This table reports the volume per atom and effective hole mass of 15 crystals that contain gallium, calculated with LDA using CP2K 2026.2. Mean atomic masses were obtained from the formulas and are not outputs of the calculations.

```
crystal            mean atomic mass (u)  volume per atom (Å³)  hole mass (mₑ)
GaAlN2 (Pca2_1)                    31.2                10.680            0.64
GaInSe2 (P-6m2)                    85.6                26.031            0.14
Al5GaAs2P4 (Cm)                    39.9                20.716            0.34
Al5GaAsP5 (Pmm2)                   36.2                20.326            0.32
Al4GaSb5 (R3m)                     78.6                28.265            0.14
GaS (P6_3/mmc)                     50.9                20.652            0.36
AlGaO3 (C2/m)                      28.9                 9.846            3.96
Y2Al2GaN5 (R3m)                    37.2                13.138            1.85
AlGa2InSb4 (Pm)                    96.0                29.312            0.05
AlGa2SbAs2 (Imm2)                  73.0                24.121            0.10
Ga3BP4 (R3m)                       43.0                17.590            0.22
GaSe (P6_3mc)                      74.3                23.749            0.19
ZnGa2S4 (I-4)                      47.6                19.731            0.39
GaInSeS (Pmn2_1)                   73.9                22.034            0.38
Al5GaAs6 (P3m1)                    54.5                22.302            0.22
```

In most cases, a larger effective hole mass goes together with a smaller volume per atom. Compared with Ga3BP4, GaInSeS has a larger effective hole mass (0.38 mₑ vs. 0.22 mₑ) and still a larger volume per atom (22.034 Å³ vs. 17.590 Å³), contrary to the trend. Among these crystals, AlGaO3 has the largest effective hole mass, 3.96 mₑ, and AlGa2InSb4 the smallest effective hole mass, 0.05 mₑ.

From calculations of this kind alone, it is not clear that all of these crystals can be made, and some exist only on paper.